## Mean nearest-neighbour distance, density, band gap and maximum zone-centre phonon frequency without LO shift of crystals that contain selenium

Below are 7 crystals that contain selenium with their mean nearest-neighbour distance, density, band gap and maximum zone-centre phonon frequency without LO shift. Each value was calculated in SIESTA with BLYP+D3(BJ).

```
crystal	structure	mean nearest-neighbour distance (Å)	density (g/cm³)	band gap (eV)	max. phonon at Γ, no LO shift (cm⁻¹)
In2TeSe	P-6m2	2.7757	5.6	0.0	214.20
HgSe	zinc blende	2.6613	8.0	0.0	147.06
Cd3TeSeS	Imm2	2.6412	5.4	0.6	262.91
Mg3TeSeS	Imm2	2.5443	3.3	2.4	345.97
Mg2ZnCdSe4	P3m1	2.5339	4.4	1.4	331.73
Ga4Se3S	R3m	2.4560	4.8	0.5	324.69
Zn3TeSeS	Imm2	2.4552	5.1	1.1	294.89
```

- The highest maximum zone-centre phonon frequency without LO shift belongs to Mg3TeSeS (345.97 cm⁻¹). The lowest maximum zone-centre phonon frequency without LO shift belongs to HgSe (147.06 cm⁻¹).
- Sorted by maximum zone-centre phonon frequency without LO shift, the crystals are in exactly the reverse order of their density. There are no exceptions.
- Of the crystals listed, 4 contain sulfur. On average their maximum zone-centre phonon frequency without LO shift is 307.12 cm⁻¹. The other crystals average 231.00 cm⁻¹.